The 11 crystals of space group Cm in the table are listed with their band gap and mean nearest-neighbour distance. These were obtained from calculations with PBE in VASP 6.6.1. The mean atomic mass is not a calculated result. It follows from the formula.

```
crystal    mean atomic mass (u)  band gap (eV)  mean nearest-neighbour distance (Å)
Si2Ge3Sn5                  86.8          0.000                                2.595
TaNb3P4                    72.9          0.000                                2.538
Mg2CuGeO4                  31.1          0.000                                2.029
Pt8Si7Ge                  114.4          0.000                                2.442
Zn3BeTe4                   89.4          1.583                                2.558
Zn2PI                      72.2          0.000                                2.543
Ta3VN4O4                   59.5          1.182                                1.904
Zn4Se3S                    66.3          1.298                                2.424
Cd5Pb3Te8                 137.8          0.974                                2.901
TaNbC2                     74.5          0.000                                2.225
Si5GeC4                    26.1          0.000                                1.855
```

The largest mean nearest-neighbour distance belongs to Cd5Pb3Te8 (2.901 Å), the smallest mean nearest-neighbour distance to Si5GeC4 (1.855 Å). Crystals with a larger mean nearest-neighbour distance mostly have a higher mean atomic mass as well. Compare Si2Ge3Sn5 with Pt8Si7Ge: the mean nearest-neighbour distance is 2.595 Å and 2.442 Å, so Si2Ge3Sn5 has the larger mean nearest-neighbour distance. The mean atomic mass of Si2Ge3Sn5 (86.8 u) is nevertheless lower than that of Pt8Si7Ge (114.4 u). The mean nearest-neighbour distance is almost equal for Pt8Si7Ge and Zn4Se3S, at 2.442 Å and 2.424 Å. Their mean atomic mass differs clearly: 114.4 u against 66.3 u.